### Calculated maximum atomic spin moment and maximum gap near the Fermi level for point defects in crystals that contain oxygen

The following table gives the maximum atomic spin moment and maximum gap near the Fermi level for 8 point defects in crystals that contain oxygen. The values are results of r2SCAN calculations run in the unnamed plane-wave code. The geometries were not optimized with the present method. They had been relaxed with PBEsol in advance.

<table>
<tr><th>crystal</th><th>crystal structure</th><th>defect</th><th>max. spin moment of an atom (μB)</th><th>max. gap near the Fermi level (eV)</th></tr>
<tr><td>Gd2O3</td><td>Ia-3</td><td>Y-doped, cell of 40 atoms</td><td>6.9</td><td>3.847</td></tr>
<tr><td>Y2TaNbO8</td><td>C2</td><td>middle pair of N dopants, cell of 24 atoms</td><td>1.3</td><td>2.012</td></tr>
<tr><td>In2O3</td><td>Ia-3</td><td>N-doped, cell of 40 atoms</td><td>0.6</td><td>1.097</td></tr>
<tr><td>ScGa2InO6</td><td>R3</td><td>Sc vacancy, cell of 39 atoms</td><td>0.5</td><td>3.029</td></tr>
<tr><td>Sc2TiSiO7</td><td>Cm</td><td>Sc vacancy, cell of 32 atoms</td><td>0.5</td><td>3.042</td></tr>
<tr><td>ZnO</td><td>wurtzite</td><td>12.5% N</td><td>0.4</td><td>0.877</td></tr>
<tr><td>Sr2TiGeO6</td><td>Fm-3m</td><td>P-doped, cell of 40 atoms</td><td>0.3</td><td>1.550</td></tr>
<tr><td>BaInBO3F2</td><td>P-62c</td><td>Ba vacancy, cell of 47 atoms</td><td>0.1</td><td>4.220</td></tr>
</table>

Among the entries, the Ba vacancy in BaInBO3F2 has the largest maximum gap near the Fermi level, at 4.220 eV, and ZnO with 12.5% N has the smallest maximum gap near the Fermi level, at 0.877 eV. The maximum atomic spin moment and the maximum gap near the Fermi level do not appear to be related in any systematic way for these crystals.